### Films with (110) faces and their ionisation energy, minimum direct gap and electron affinity

Below you'll find ionisation energy, minimum direct gap and electron affinity for 11 films with (110) faces. These are calculated values. I used Quantum ESPRESSO with WC. I didn't relax the structures with the method used here. They had been relaxed with r2SCAN beforehand.

| crystal | crystal structure | film | ionisation energy (eV) | minimum direct gap (eV) | electron affinity (eV) |
|---|---|---|---|---|---|
| Ta2O5(110) | C2/c | 9.1 Å | 6.6 | 3.1 | 3.522 |
| Na3BrCl2(110) | I4/mmm | 11.4 Å | 6.5 | 4.7 | 1.830 |
| Li2SiO3(110) | Cmc2_1 | 14.0 Å | 5.7 | 4.5 | 1.345 |
| AlAs(110) | zinc blende | 4.0 Å | 5.7 | 2.1 | 3.733 |
| GaInS3(110) | C2/m | 11.0 Å | 5.5 | 0.2 | 5.334 |
| CdGeP2(110) | I-42d | 8.1 Å | 5.4 | 1.0 | 4.440 |
| CdSnP2(110) | I-42d | 8.3 Å | 5.3 | 1.1 | 4.349 |
| SiC(110) | zinc blende | 6.2 Å, H-capped | 5.1 | 2.4 | 2.761 |
| TiCoSb(110) | half-Heusler | 12.5 Å | 4.4 | 0.3 | 4.133 |
| NaSbO2(110) | C2/c | 9.2 Å | 4.0 | 1.8 | 2.195 |
| BaO2(110) | I4/mmm | 16.0 Å | 3.2 | 2.1 | 1.027 |

If you sort by electron affinity, the minimum direct gap mostly drops as you go. A larger electron affinity tends to mean a smaller minimum direct gap. Compare Ta2O5(110) with BaO2(110). Ta2O5(110) has a larger electron affinity (3.522 eV against 1.027 eV). Its minimum direct gap, though, is larger: 3.1 eV against 2.1 eV. GaInS3(110) has the largest electron affinity, at 5.334 eV. BaO2(110) has the smallest, at 1.027 eV.